GPAW 26.7.0 calculations at the PBEsol level gave the electron affinity and minimum direct gap of the 9 films with (001) faces listed here.

```
crystal,crystal structure,film,electron affinity (eV),minimum direct gap (eV)
NaBH4(001),P4_2/nmc,11.6 Å,0.917,5.78
SrH2(001),Pnma,10.8 Å,1.394,3.03
Na3PS4(001),I-43m,10.4 Å,3.275,2.47
SnTe(001),rock salt,6.3 Å,3.407,0.48
CsSbO2(001),C2/c,9.4 Å,2.007,2.38
MgZnS2(001),–,"10 Å, Zn at the surface",5.346,1.59
SrS(001),rock salt,9.0 Å,2.116,2.44
Ge(001),P4_32_12,"7.0 Å, H-capped",3.675,1.58
GaAs(001),Pa-3,3.5 Å,3.886,1.84
```

Crystals with a larger electron affinity mostly have a smaller minimum direct gap. Compare Na3PS4(001) and CsSbO2(001): the electron affinity is 3.275 eV against 2.007 eV, the minimum direct gap 2.47 eV against 2.38 eV, so Na3PS4(001) combines a larger electron affinity with a minimum direct gap that is larger.

Another pair runs against the tendency: MgZnS2(001) has the larger electron affinity (5.346 eV, against 3.407 eV for SnTe(001)) but the larger minimum direct gap (1.59 eV, against 0.48 eV). The minimum direct gap ranges from 0.48 eV for SnTe(001) to 5.78 eV for NaBH4(001).